### Point defects in crystals that contain silicon: maximum atomic spin moment and gap between filled and empty levels

For 18 point defects in crystals that contain silicon, the table gives the maximum atomic spin moment and gap between filled and empty levels as calculated with MS2 in VASP. The calculations start from crystal structures that r2SCAN has already relaxed.

```
crystal,crystal structure,defect,max. spin moment of an atom (μB),gap between filled and empty levels (eV)
Si5Ge7N16,P1,"N interstitial, cell of 29 atoms",0.34,1.26
SiSnC2,P-4m2,"Si vacancy, cell of 31 atoms",0.37,0.00
Hf2SiGeO8,I-4,"Hf vacancy (site 1 of 2), cell of 23 atoms",0.62,0.32
TiSiC2,R3m,"B-doped, cell of 28 atoms",0.25,0.00
Si2SnN4,Pm,"Sb-doped, cell of 28 atoms",0.32,0.45
MgSiN2,I-42d,"Sb-doped, cell of 40 atoms",0.22,0.00
SiGeO4,P-42_1m,"Si vacancy, cell of 23 atoms",0.55,0.00
Sr2SiCN4,C2/m,"Ga-doped, cell of 32 atoms",0.34,0.52
Si2N2O,Cmc2_1,"B-doped, cell of 30 atoms",0.32,0.33
Si3Ge3N8,P-6,"Ge vacancy, cell of 27 atoms",0.60,0.64
SiGe5N8,I-4,"Ge vacancy (site 2 of 2), cell of 27 atoms",0.54,0.68
Si3GeO8,Cmmm,"Si vacancy (site 1 of 2), cell of 23 atoms",0.54,0.00
Si3N4,P31c,"C-doped, cell of 28 atoms",0.37,1.69
MgSiO3,C2/c,25% Sb,0.21,0.29
ZrSiO4,C2,25% Ga,0.43,1.54
Si3Ge2SnN8,Pm,"Cr-doped, cell of 28 atoms",1.78,1.58
SiO2,P4_12_12,12.5% Sb,0.22,1.06
Si2GeN4,P2_1/m,"C-doped, cell of 28 atoms",0.36,1.18
```

We find the largest maximum atomic spin moment for Cr-doped Si3Ge2SnN8, at 1.78 μB, and the smallest maximum atomic spin moment for MgSiO3 with 25% Sb, at 0.21 μB. The gap between filled and empty levels does not follow the maximum atomic spin moment in any clear way across these crystals.